### Bulk modulus and longitudinal speed of sound of crystals that contain rubidium: Calculated Values

For 12 crystals that contain rubidium, the bulk modulus and longitudinal speed of sound were calculated with PBE using GPAW 26.7.0, and the table gives the results.

```
crystal,structure,bulk modulus (GPa),longitudinal speed of sound (km/s)
CsRb,CsCl type,2.37,1.40
RbAsF6,R-3,9.49,2.25
Rb2PtBr6,Fm-3m,9.87,1.92
CsRbH2,R-3m,10.21,2.60
CsRbK2I2Br2,I-4m2,10.61,2.39
Rb2Te,antifluorite,11.44,2.46
RbKH2,R-3m,12.87,3.50
RbPbI3,cubic perovskite,14.93,2.33
Rb2KScH6,Fm-3m,18.74,3.96
CsRbF2,R-3m,22.72,3.03
RbHgF3,cubic perovskite,50.30,3.50
RbCdF3,cubic perovskite,53.91,4.24
```

Of all entries, RbCdF3 reaches the highest longitudinal speed of sound (4.24 km/s) and CsRb the lowest (1.40 km/s). Crystals with a higher bulk modulus mostly have a higher longitudinal speed of sound as well. The tendency fails for RbPbI3 and CsRbH2. Although RbPbI3 has the higher bulk modulus, 14.93 GPa against 10.21 GPa, its longitudinal speed of sound of 2.33 km/s is lower than the 2.60 km/s of CsRbH2. Averaged over the 3 crystals that contain hydrogen, the longitudinal speed of sound is 3.35 km/s, against 2.61 km/s for the rest.